## A data brief on crystals of space group I4_1/amd: mean nearest-neighbour distance, formation energy, density and minimum direct gap

This brief collects calculated values of mean nearest-neighbour distance, formation energy, density and minimum direct gap for 7 crystals of space group I4_1/amd. All calculations were done with optB88-vdW in SIESTA.

| crystal | mean nearest-neighbour distance (Å) | formation energy (eV/atom) | density (g/cm³) | minimum direct gap (eV) |
|---|---|---|---|---|
| MgZnO2 | 2.12 | -2.492 | 5.15 | 3.0 |
| CaZnO2 | 2.12 | -2.625 | 4.77 | 2.9 |
| HfO2 | 2.07 | -3.911 | 8.19 | 4.6 |
| LaVO4 | 1.85 | -3.346 | 4.54 | 2.9 |
| BiVO4 | 1.85 | -2.203 | 5.99 | 2.8 |
| YVO4 | 1.82 | -3.387 | 4.18 | 2.8 |
| ScVO4 | 1.79 | -3.243 | 3.71 | 2.5 |

In the series ScVO4 1.79 Å, YVO4 1.82 Å, LaVO4 1.85 Å, only one element changes, moving down its group, and the mean nearest-neighbour distance rises at each step. Crystals with a larger mean nearest-neighbour distance tend to have a larger minimum direct gap as well. One exception is CaZnO2. Its mean nearest-neighbour distance of 2.12 Å is larger than the 2.07 Å of HfO2, but its minimum direct gap, 2.9 eV, is smaller than that of HfO2, 4.6 eV.